For each of 9 crystals of space group Pmm2 that contain iridium, lattice parameter c, mean nearest-neighbour distance and Fermi velocity are given. These were obtained with PBEsol, run in GPAW.

| crystal | c (Å) | mean nearest-neighbour distance (Å) | mean Fermi velocity (×10⁵ m/s) |
|---|---|---|---|
| Ni3Ir | 4.35 | 2.508 | 1.831 |
| Co2AgIr | 4.73 | 2.554 | 2.533 |
| Co3Ir | 4.38 | 2.496 | 2.685 |
| IrMo3 | 4.88 | 2.706 | 3.605 |
| AgIrWMo | 4.91 | 2.747 | 3.885 |
| AgIrW2 | 4.90 | 2.752 | 3.924 |
| CuIrWMo | 4.77 | 2.681 | 4.085 |
| PtIrW2 | 4.86 | 2.729 | 5.463 |
| IrRu3 | 4.68 | 2.642 | 5.922 |

AgIrWMo has the largest lattice parameter c in the table, at 4.91 Å. Ni3Ir has the smallest, at 4.35 Å. Where the lattice parameter c is larger, the mean nearest-neighbour distance is usually larger as well.

The trend is not followed by Co2AgIr and IrRu3. The lattice parameter c of Co2AgIr is larger (4.73 Å, against 4.68 Å for IrRu3), while the mean nearest-neighbour distance of Co2AgIr, at 2.554 Å, is smaller than the 2.642 Å of IrRu3. Averaged over the 4 crystals that contain tungsten, the lattice parameter c is 4.86 Å. Over the remaining crystals it is 4.60 Å.